Calculated effective electron mass, effective hole mass and minimum direct gap for crystals that contain selenium

Calculated with optB88-vdW in VASP: effective electron mass, effective hole mass and minimum direct gap of 6 crystals that contain selenium. Structures come from an earlier relaxation with r2SCAN. The mean atomic mass is not a calculated result. It follows from the formula.

\begin{tabular}{lrrrr}
\hline
crystal & electron mass (mₑ) & mean atomic mass (u) & hole mass (mₑ) & minimum direct gap (eV) \\
\hline
MgZnCd2Se4 (Cm) & 0.1 & 78.80 & 0.25 & 0.95 \\
Mg2HgSe2S (Cmc2\_1) & 0.2 & 73.20 & 0.44 & 1.52 \\
Y2Se3 (Immm) & 0.4 & 82.95 & 0.38 & 1.83 \\
ZrHf2SnSe8 (I-42m) & 0.6 & 99.89 & 0.45 & 0.79 \\
Mg2PbSe2S (Cmc2\_1) & 1.0 & 74.30 & 1.12 & 2.44 \\
K3NaSe2O6 (P-3) & 1.4 & 32.85 & 2.25 & 4.71 \\
\hline
\end{tabular}

4.71 eV for K3NaSe2O6 is the largest minimum direct gap listed. The smallest is 0.79 eV, for ZrHf2SnSe8. As a rule, where the mean atomic mass is higher, the minimum direct gap is smaller. The tendency does not always hold. For Y2Se3, the mean atomic mass is higher than for MgZnCd2Se4 (82.95 u against 78.80 u), and still its minimum direct gap is larger (1.83 eV against 0.95 eV).

Such calculations leave open whether all of these crystals can be made. Some of them exist only on paper.